Computed volume per atom, formation energy and density for a set of crystals that contain yttrium

The table lists the volume per atom, formation energy and density of 8 crystals that contain yttrium, calculated with PBEsol in VASP. The mean atomic mass is not a calculated result but follows directly from the chemical formula.

```
crystal             volume per atom (Å³)  mean atomic mass (u)  formation energy (eV/atom)  density (g/cm³)
La3YTi4O12 (Im-3m)                 11.78                    44                     -3.2778              6.3
KYCuO3 (Imm2)                      13.17                    40                     -1.9592              5.0
YGa3Cu4O8 (C2/m)                   12.00                    43                     -1.5872              5.9
CaY2Te4 (P2/m)                     33.27                   104                     -1.4719              5.2
YCuS2 (P-4m2)                      22.42                    54                     -1.2048              4.0
Y3Sc3FeSbP (Pm)                    21.83                    68                     -0.6764              5.2
YSn2 (Cmce)                        25.86                   109                     -0.5525              7.0
YHf2 (R-3m)                        24.04                   149                      0.1230             10.3
```

Among the listed crystals, the volume per atom of CaY2Te4 is largest and that of La3YTi4O12 is smallest, with 33.27 Å³ and 11.78 Å³ respectively. The mean atomic mass and the volume per atom largely increase together: the larger the volume per atom, the higher the mean atomic mass in most cases. Against this tendency, the mean atomic mass of KYCuO3 (40 u) is lower than that of La3YTi4O12 (44 u), even though the volume per atom of KYCuO3 (13.17 Å³) is larger than that of La3YTi4O12 (11.78 Å³). Another exception is given by CaY2Te4 and YHf2. Although the volume per atom of CaY2Te4 is larger than that of YHf2 (33.27 Å³ against 24.04 Å³), the mean atomic mass of CaY2Te4 is lower (104 u against 149 u). Averaged over the 3 crystals that contain oxygen, the volume per atom is 12.32 Å³. For the other crystals the average is 25.48 Å³.